**Crystals with the wurtzite structure: Young's modulus and lattice parameter c**

This table holds Young's modulus and lattice parameter c for 12 crystals with the wurtzite structure. The values come from PET-MAD-S 1.6 calculations in UPET.

```
crystal  Young's modulus (GPa)   c (Å)
GaN                      275.0  5.1860
BeS                      157.6  5.6514
BeSe                     129.3  6.0017
AlP                      121.0  6.3554
VN                       111.3  5.3694
HfS                       85.5  8.1448
GeSn                      69.5  7.1378
InAs                      69.5  7.0862
CdS                       41.3  6.7374
HgSe                      37.7  7.2035
HgS                       35.7  6.8562
LaTe                      20.8  9.1245
```

Lattice parameter c and Young's modulus mostly move in opposite directions here. Compare HfS and HgS: the lattice parameter c is 8.1448 Å against 6.8562 Å, the Young's modulus 85.5 GPa against 35.7 GPa, so HfS combines a larger lattice parameter c with a Young's modulus that is higher. The Young's modulus is highest for GaN (275.0 GPa) and lowest for LaTe (20.8 GPa).